For 7 point defects in crystals that contain tantalum, maximum atomic spin moment, maximum gap near the Fermi level and distance to the site's neighbours were computed with PBE, using VASP 6.6.1, and are collected below.

```
crystal	crystal structure	defect	max. spin moment of an atom (μB)	max. gap near the Fermi level (eV)	mean distance to neighbours (Å)
Li2TaNbO6	R-3	Sn-doped, cell of 40 atoms	0.06	2.78	2.0731
LiTaO3	R3c	12.5% Hf	0.08	3.62	2.0764
ScTaSi2O8	I-4m2	25% Al	0.14	3.37	1.7511
YTaO4	P2/c	Hf-doped, cell of 24 atoms	0.18	3.98	2.1095
ScTaPb2O6	Amm2	Al-doped, cell of 30 atoms	0.20	1.88	1.8418
TaVO5	Pmm2	10% N	0.44	0.36	1.6698
Ba2LaTaO6	R-3	8.33% N	0.50	2.18	2.0715
```

On the whole, maximum gap near the Fermi level and distance to the site's neighbours rise together. Where the maximum gap near the Fermi level is larger, the distance to the site's neighbours is mostly larger too. An exception is ScTaSi2O8 with 25% Al against Ba2LaTaO6 with 8.33% N. Its maximum gap near the Fermi level is larger (3.37 eV against 2.18 eV), yet its distance to the site's neighbours is smaller (1.7511 Å against 2.0715 Å). At the top of the range sits Hf-doped YTaO4, with a distance to the site's neighbours of 2.1095 Å. TaVO5 with 10% N is at the bottom with 1.6698 Å.